# Crystals that contain carbon: density, mean nearest-neighbour distance and formation energy

Take 6 crystals that contain carbon. Their density, mean nearest-neighbour distance and formation energy were worked out with PBE in VASP 6.6.1, and that is what the table shows. The mean atomic mass column is different from the others, since it comes straight from the formula rather than from any calculation.

```
crystal    structure  density (g/cm³)  mean nearest-neighbour distance (Å)  mean atomic mass (u)  formation energy (eV/atom)
ZrHf4PC4         R3m            10.75                                2.336                 88.42                      −1.054
TaVC2           R-3m            10.44                                2.150                 63.98                      −0.542
Li3PbC2         Imm2             4.04                                1.949                 42.01                       0.488
Hf4AlInC2      P-6m2            10.59                                2.470                109.97                      −0.742
TiTa3C4         Cmmm            12.07                                2.217                 79.85                      −0.748
GeSn14C        F-43m             5.52                                2.644                109.16                       0.221
```

If you run down the column, GeSn14C has the largest mean nearest-neighbour distance at 2.644 Å, and Li3PbC2 has the smallest at 1.949 Å. There is a tendency here: where the mean atomic mass is higher, the mean nearest-neighbour distance is usually larger too. Compare Hf4AlInC2 with GeSn14C. The mean atomic mass is higher for Hf4AlInC2 (109.97 u against 109.16 u), but the mean nearest-neighbour distance of Hf4AlInC2 is smaller (2.470 Å against 2.644 Å). PBE usually gives volumes slightly larger than measured, and so densities that are slightly too low.